For 8 crystals of space group P2/m I calculated the band gaps with HSE06+D3(BJ), using VASP, and the following table sets out the results. These values rest on structures that had already been relaxed, using r2SCAN+D3(BJ) rather than the present method. The mean atomic mass in the table is not a result of the calculations. It follows directly from the formula.

| crystal | mean atomic mass (u) | band gap (eV) |
|---|---|---|
| VPtTe4 | 126.1 | 0.0 |
| TiPtTe4 | 125.6 | 0.0 |
| ZrTiTe4 | 108.2 | 0.0 |
| VSnSe4 | 80.9 | 0.0 |
| SnSeS | 76.6 | 1.5 |
| GeSeS | 61.2 | 0.6 |
| SiSeS | 46.4 | 1.3 |
| ZrSi3S8 | 36.0 | 0.4 |

Where the mean atomic mass is higher, the band gap is mostly smaller. Compare SnSeS and ZrSi3S8. The mean atomic mass is 76.6 u for SnSeS and 36.0 u for ZrSi3S8, the band gap 1.5 eV and 0.4 eV. Here the crystal with the higher mean atomic mass has the larger band gap, contrary to the trend.